This table gives the maximum gap near the Fermi level and maximum atomic spin moment of 10 point defects in crystals that contain tantalum. The values come from SCAN calculations run in VASP. These calculations start from structures relaxed with r2SCAN.

| crystal | crystal structure | defect | max. gap near the Fermi level (eV) | max. spin moment of an atom (μB) |
|---|---|---|---|---|
| ScTaSi2O8 | I-4m2 | Ga-doped, cell of 36 atoms | 3.8 | 0.13 |
| Ta2O5 | C2/c | H interstitial, cell of 29 atoms | 3.4 | 0.38 |
| Cs3TaO8 | I-42m | Cl-doped, cell of 24 atoms | 1.8 | 0.45 |
| ScTaO4 | P2/c | Hf-doped, cell of 24 atoms | 4.4 | 0.14 |
| Y2TaNbO8 | C2 | H interstitial, cell of 25 atoms | 3.3 | 0.81 |
| K3TaO8 | I-42m | K vacancy (4-fold site), cell of 23 atoms | 3.8 | 0.11 |
| Ta2NbSbO10 | Cm | 5% N | 1.4 | 0.58 |
| LuYTa2O8 | C2 | W-doped, cell of 24 atoms | 2.9 | 0.73 |
| K3TaNb2O9 | Cm | 11.1% N | 0.9 | 0.62 |
| Sc2TaNbO8 | P2 | Cd-doped, cell of 24 atoms | 4.0 | 0.14 |

Crystals with a larger maximum atomic spin moment mostly have a smaller maximum gap near the Fermi level. This is a tendency, and exceptions occur. The H interstitial in Y2TaNbO8 and Ta2NbSbO10 with 5% N go against this tendency. The H interstitial in Y2TaNbO8 has the larger maximum atomic spin moment of the two (0.81 μB against 0.58 μB). Yet its maximum gap near the Fermi level is larger (3.3 eV against 1.4 eV). Another exception is the pair of Hf-doped ScTaO4 and the K vacancy in K3TaO8. Hf-doped ScTaO4 has the larger maximum atomic spin moment, with 0.14 μB against 0.11 μB. Yet the maximum gap near the Fermi level of Hf-doped ScTaO4 is larger, with 4.4 eV against 3.8 eV. The maximum gap near the Fermi level ranges from 0.9 eV for K3TaNb2O9 with 11.1% N to 4.4 eV for Hf-doped ScTaO4. A mean maximum gap near the Fermi level of 4.1 eV holds for the 3 crystals that contain scandium. The remaining crystals give a mean of 2.5 eV.